Crystals of four elements: Young's modulus, Debye temperature and volume per atom

Below are the Young's modulus, Debye temperature and volume per atom of 12 crystals of four elements. None of these numbers are measured. They come from r2SCAN calculations done in VASP.

| crystal | structure | Young's modulus (GPa) | elastic Debye temperature (K) | volume per atom (Å³) |
|---|---|---|---|---|
| In3AgSb2Te2 | P-4m2 | 47 | 180.10 | 34.657 |
| MgHg2Te2Se | P3m1 | 36 | 150.18 | 32.772 |
| In3SbAsP | Cm | 72 | 245.63 | 29.584 |
| K4NiPdAs4 | C2/m | 33 | 205.62 | 27.320 |
| Ga2CdPbAs4 | I-42m | 79 | 252.45 | 26.198 |
| MgSnPbSe3 | P3m1 | 75 | 242.29 | 25.841 |
| Al2GaBiAs2 | P3m1 | 90 | 293.72 | 25.716 |
| Al3CuAs2S2 | P-4m2 | 103 | 402.51 | 20.513 |
| AlGaPN | Pmn2_1 | 168 | 554.58 | 15.249 |
| Be6BiAsP2 | Fmm2 | 145 | 491.50 | 15.105 |
| TiAlFeCo | F-43m | 359 | 683.39 | 11.957 |
| ScGaCu2O4 | P-3m1 | 145 | 464.60 | 11.905 |

- In most cases, a crystal whose Young's modulus is higher also has a Debye temperature that is higher.
- The trend does not hold everywhere. In3AgSb2Te2 has a higher Young's modulus than K4NiPdAs4 (47 GPa vs. 33 GPa), and still its Debye temperature (180.10 K) is lower than that of K4NiPdAs4 (205.62 K).
- Looking at the Young's modulus, the range runs from 33 GPa for K4NiPdAs4 up to 359 GPa for TiAlFeCo.